### Calculated surface energy and mean nearest-neighbour distance of films with (010) faces

We start with 13 films with (010) faces. Their surface energy and mean nearest-neighbour distance were calculated with PET-OMAD-S in UPET, and the table shows the results.

| crystal | crystal structure | film | surface energy (J/m²) | mean nearest-neighbour distance (Å) |
|---|---|---|---|---|
| TiMo4(010) | Fmmm | 6.8 Å | 2.8 | 2.66 |
| HfWO4(010) | Pmmm | 10.3 Å | 1.5 | 1.96 |
| TiW(010) | Cmmm | 11.4 Å | 2.4 | 2.67 |
| Ti2CN(010) | Cmmm | 4.2 Å | 1.8 | 2.03 |
| PdPtSi2(010) | P2_1/m | 3.6 Å | 1.4 | 2.39 |
| WP2(010) | Cmc2_1 | 5.6 Å | 1.4 | 2.29 |
| GaCuTeSe(010) | Cc | 8.2 Å | 0.4 | 2.41 |
| Zr3Ti2VC6(010) | C2/m | 4.8 Å | 3.6 | 2.12 |
| Mg2Zn2Te3S(010) | Cm | 6.4 Å | 0.3 | 2.48 |
| TiRe(010) | Cmmm | 4.6 Å | 2.5 | 2.57 |
| TaWMo(010) | Fmm2 | 6.8 Å | 3.1 | 2.70 |
| Al3GaSbAs3(010) | Cm | 4.1 Å | 0.6 | 2.44 |
| InCuTe2(010) | C2/m | 4.1 Å | 0.3 | 2.50 |

If we separate out the 3 crystals that contain tellurium, their surface energy averages 0.3 J/m², against 2.1 J/m² for the others. If you compare the surface energy with the mean nearest-neighbour distance crystal by crystal, no clear trend appears.